## Crystals of space group P-4m2 that contain tellurium and their calculated maximum zone-centre phonon frequency without LO shift, minimum optical phonon frequency, lattice parameter c and band gap

Calculations with rev-vdW-DF2 in CP2K provide the maximum zone-centre phonon frequency without LO shift, minimum optical phonon frequency, lattice parameter c and band gap of the 7 crystals of space group P-4m2 that contain tellurium compiled below.

| crystal | max. phonon at Γ, no LO shift (cm⁻¹) | min. optical phonon at Γ (cm⁻¹) | c (Å) | band gap (eV) |
|---|---|---|---|---|
| LiInTe2 | 339 | 41.28 | 6.50 | 0.731 |
| AgInTe2 | 166 | 26.41 | 6.61 | 0.000 |
| Zn2TeS | 258 | -109.14 | 5.79 | 0.715 |
| ZnCdTe2 | 147 | -60.97 | 6.43 | 0.579 |
| Cd2TeSe | 163 | 39.73 | 6.38 | 0.276 |
| Zn2TeSe | 196 | -129.27 | 5.92 | 0.695 |
| InCuTe2 | 171 | 40.01 | 6.28 | 0.000 |

Crystals with a higher maximum zone-centre phonon frequency without LO shift tend to have a larger band gap. InCuTe2 and ZnCdTe2 run counter to this trend. The maximum zone-centre phonon frequency without LO shift is 171 cm⁻¹ for InCuTe2 and 147 cm⁻¹ for ZnCdTe2, whereas the band gap is 0.000 eV and 0.579 eV, so that the band gap of InCuTe2 is smaller despite its higher maximum zone-centre phonon frequency without LO shift. A mean band gap of 0.663 eV is found for the 3 crystals that contain zinc, against 0.252 eV for the rest.

Negative entries among the tabulated phonon frequencies correspond to imaginary frequencies. They mark structures that are not stable in the form considered.